The table below lists the mean nearest-neighbour distance and transverse speed of sound of 12 crystals of space group P4/mmm that contain magnesium, all calculated with PBEsol in VASP.

\begin{tabular}{lrr}
\hline
crystal & mean nearest-neighbour distance (Å) & transverse speed of sound (km/s) \\
\hline
CaMgO2 & 2.2724 & 5.25 \\
YMgNO & 2.2502 & 4.93 \\
SrMgO2 & 2.3937 & 4.14 \\
MgAl & 2.9748 & 3.84 \\
Ca2MgSbN & 2.4790 & 3.76 \\
LiMg & 2.9573 & 3.59 \\
MgZr2P3Cl & 2.5872 & 3.57 \\
BaMgO2 & 2.5182 & 3.17 \\
BaMgS2 & 2.9524 & 2.90 \\
Mg4GePb & 2.8247 & 2.69 \\
MgPbSe2 & 2.9220 & 2.25 \\
MgHgTe2 & 2.9815 & 1.76 \\
\hline
\end{tabular}

There is a general tendency for a higher transverse speed of sound to come with a smaller mean nearest-neighbour distance, with some exceptions. Compare MgAl with BaMgO2: the transverse speed of sound is higher for MgAl (3.84 km/s against 3.17 km/s), while the mean nearest-neighbour distance is larger (2.9748 Å against 2.5182 Å).

We also see an exception in LiMg compared with Mg4GePb. At 3.59 km/s, LiMg has a higher transverse speed of sound than Mg4GePb (2.69 km/s), but a larger mean nearest-neighbour distance (2.9573 Å against 2.8247 Å). At the top of the range, the transverse speed of sound of CaMgO2 is highest, at 5.25 km/s. At the bottom sits MgHgTe2, with 1.76 km/s.